## Calculated formation energy, lattice parameter c and mean nearest-neighbour distance for crystals of space group I4mm that contain bismuth

This table lists the formation energy, lattice parameter c and mean nearest-neighbour distance of 8 crystals of space group I4mm that contain bismuth, calculated with LDA in SIESTA. Mean atomic masses are derived from the formulas and do not depend on the calculations.

\begin{tabular}{lrrrr}
\hline
crystal & mean atomic mass (u) & formation energy (eV/atom) & c (Å) & mean nearest-neighbour distance (Å) \\
\hline
Bi3SbBr4O4 & 94.4 & -1.49 & 15.3835 & 2.5541 \\
BiSb3Br4O4 & 79.8 & -1.43 & 15.4820 & 2.5297 \\
Ba4BiSb & 146.7 & -0.96 & 18.8028 & 3.5112 \\
Sr4BiSb & 113.5 & -0.96 & 17.6020 & 3.3264 \\
In2AuBi2 & 168.9 & 0.02 & 22.2247 & 3.1138 \\
In2AgBi2 & 151.1 & 0.07 & 22.9042 & 3.1176 \\
In2NiBi2 & 141.3 & 0.09 & 23.1808 & 2.9186 \\
In2CuBi2 & 142.2 & 0.15 & 22.5913 & 3.0067 \\
\hline
\end{tabular}

In2NiBi2 shows the largest lattice parameter c in the set, 23.1808 Å, while Bi3SbBr4O4 shows the smallest, 15.3835 Å. Crystals with a higher formation energy tend to have a larger lattice parameter c as well, although the relation is not strict. In2CuBi2 and In2AgBi2 run against the tendency: with a formation energy of 0.15 eV/atom against 0.07 eV/atom, In2CuBi2 has the higher formation energy, whereas its lattice parameter c, 22.5913 Å against 22.9042 Å, is smaller.